### Band gaps, calculated for crystals with the fluorite structure

The table lists the band gaps of 7 crystals with the fluorite structure, calculated with G0W0@PBE in ABINIT. The geometries used were relaxed with r2SCAN in advance. Unlike the other columns, the mean atomic mass comes from the formula alone.

<table>
<tr><th>crystal</th><th>mean atomic mass (u)</th><th>band gap (eV)</th></tr>
<tr><td>HgF2</td><td>80</td><td>2.44</td></tr>
<tr><td>CdF2</td><td>50</td><td>5.60</td></tr>
<tr><td>ZnF2</td><td>34</td><td>6.19</td></tr>
<tr><td>MgF2</td><td>21</td><td>10.44</td></tr>
<tr><td>CaF2</td><td>26</td><td>10.69</td></tr>
<tr><td>HfO2</td><td>70</td><td>5.49</td></tr>
<tr><td>ZrO2</td><td>41</td><td>4.78</td></tr>
</table>

On the whole, the band gap falls as the mean atomic mass rises. Compare CdF2 with ZrO2: the mean atomic mass is 50 u against 41 u, so higher for CdF2, while the band gap of CdF2 is larger, 5.60 eV against 4.78 eV.